The table below lists 18 crystals that contain fluorine with their density, mean nearest-neighbour distance and refractive index, all calculated with PBE in Quantum ESPRESSO.

```
crystal	density (g/cm³)	mean nearest-neighbour distance (Å)	long-wavelength refractive index
Sr3CaF8 (Pm-3m)	3.9	2.460	1.49
NaAsF6 (R-3)	2.8	1.857	1.35
SrBrF (P4/nmm)	4.6	2.770	1.78
HgHF (half-Heusler)	8.7	2.391	3.29
CaMgF4 (Cmmm)	2.8	2.064	1.44
AlGaF6 (R-3)	3.6	1.842	1.45
Mg3PbF8 (Pm-3m)	4.8	2.265	1.59
CsBiF6 (R-3)	4.5	2.183	1.47
InF3 (R-3c)	4.4	2.096	1.50
Rb2HfF6 (P-3m1)	4.6	2.232	1.45
CsRbClF (P4mm)	3.2	2.943	1.48
Li2ZrF6 (P-31m)	3.5	2.041	1.52
RbF (P6_3/mmc)	3.0	2.773	1.36
Ca3CdF8 (Pm-3m)	3.8	2.383	1.54
CaMg3F8 (Immm)	2.9	2.042	1.43
RbCdF3 (cubic perovskite)	4.6	2.437	1.55
TlF3 (R-3c)	6.2	2.200	1.74
CaPdF6 (R-3)	3.4	1.986	1.61
```

There is a general tendency for the density to be higher in crystals whose refractive index is higher. Not every pair follows this. Although CaPdF6 has a higher refractive index than Rb2HfF6 (1.61 against 1.45), its density is lower (3.4 g/cm³ against 4.6 g/cm³). HgHF has the highest refractive index of the table, 3.29. At the other end is NaAsF6, with 1.35.